For 6 point defects in crystals that contain magnesium I calculated the substitution energy and density of states near the Fermi level with PBEsol, using SIESTA 5.4.2. The results are in the table.

| crystal | crystal structure | defect | substitution energy (eV) | DOS within 0.4 eV of the Fermi level (states/eV per atom) |
|---|---|---|---|---|
| MgPd5P | P4/mmm | Cu-doped, cell of 28 atoms | 2.09 | 0.377 |
| MgSnAs2 | R3m | Cu-doped, cell of 28 atoms | 1.63 | 0.198 |
| Li11Mg | P-6m2 | Cu-doped, cell of 48 atoms | 0.66 | 0.434 |
| LiMg7 | P-6m2 | Cu-doped, +0.5% biaxial strain in the (0001) plane, cell of 24 atoms | 0.47 | 0.362 |
| CaMgNi4 | F-43m | Cu-doped, cell of 24 atoms | 0.06 | 0.874 |
| MgCu2 | R-3m | Au-doped, −1.5% biaxial strain in the (111) plane, cell of 24 atoms | −0.18 | 0.352 |

The substitution energy ranged from −0.18 eV for Au-doped MgCu2 up to 2.09 eV for Cu-doped MgPd5P. In this table the density of states near the Fermi level and the substitution energy showed no clear relation.